Defect formation energy and density of states near the Fermi level of molybdenum vacancies

The table below lists the defect formation energy and density of states near the Fermi level of 18 molybdenum vacancies, as calculated with PBEsol in VASP.

| crystal | crystal structure | defect | defect formation energy (eV) | DOS within 0.4 eV of the Fermi level (states/eV per atom) |
|---|---|---|---|---|
| TaMoC2 | P-6m2 | Mo vacancy, cell of 35 atoms | 6.2 | 0.5 |
| MoB4 | Immm | Mo vacancy, cell of 39 atoms | 4.2 | 0.2 |
| TiNbMoSi6 | P2 | Mo vacancy, cell of 35 atoms | 3.7 | 0.3 |
| Nb2Mo2CN3 | P3m1 | Mo vacancy (next to 6 N), cell of 31 atoms | 3.4 | 0.4 |
| W2Mo | CdI2 type | Mo vacancy, cell of 26 atoms | 3.4 | 0.5 |
| Ru7Mo | Cmm2 | Mo vacancy, cell of 31 atoms | 3.2 | 0.9 |
| CrMoCN | P-6m2 | Mo vacancy, cell of 31 atoms | 3.1 | 0.4 |
| NbMoGe4 | Pmc2_1 | Mo vacancy, cell of 23 atoms | 2.5 | 0.4 |
| PtMo3 | Pm-3n | Mo vacancy, cell of 31 atoms | 2.4 | 1.0 |
| GaMoAs | Fmm2 | Mo vacancy, +0.8% biaxial strain in the (110) plane, cell of 26 atoms | 1.9 | 0.3 |
| Al5Mo | P6_322 | Mo vacancy, cell of 47 atoms | 1.6 | 0.2 |
| TiTaAl12Mo2 | I4/mmm | Mo vacancy, cell of 31 atoms | 1.5 | 0.3 |
| TaW2MoN4 | P3m1 | Mo vacancy, cell of 31 atoms | 1.4 | 0.5 |
| WMo7N8 | Cm | Mo vacancy (site 5 of 5), cell of 31 atoms | 1.2 | 0.4 |
| MoP | WC type | Mo vacancy, +1.2% biaxial strain in the (0001) plane, cell of 35 atoms | 1.0 | 0.4 |
| TaAl7CuMo2 | Cm | Mo vacancy (next to 9 Al and 3 Cu), cell of 32 atoms | 0.9 | 0.4 |
| NbMo3As4 | Pm | Mo vacancy (site 1 of 3), −1% biaxial strain in the (001) plane, cell of 31 atoms | 0.9 | 0.5 |
| WMo3N4 | P-3m1 | Mo vacancy (site 2 of 2), cell of 31 atoms | 0.2 | 0.4 |

Knowing the defect formation energy of a crystal in this table does not allow a reliable estimate of its density of states near the Fermi level.